Values of elastic constant C11 and density for crystals of space group P3m1

The 8 crystals of space group P3m1 below are listed with their elastic constant C11 and density, computed by MACE-MPA-0 in MACE.

| crystal | C11 (GPa) | density (g/cm³) |
|---|---|---|
| Al3As2P | 146 | 3.231 |
| Al2InAsP2 | 136 | 3.619 |
| MgZnCd2S4 | 79 | 3.839 |
| Zn7HgS8 | 105 | 4.511 |
| GaCuSO | 101 | 4.856 |
| BaSrSnPbO6 | 43 | 5.533 |
| CoCuRu | 353 | 9.937 |
| CoRuMo2 | 296 | 10.348 |

The elastic constant C11 does not follow the density in any consistent way here. The density ranges from 3.231 g/cm³ for Al3As2P to 10.348 g/cm³ for CoRuMo2.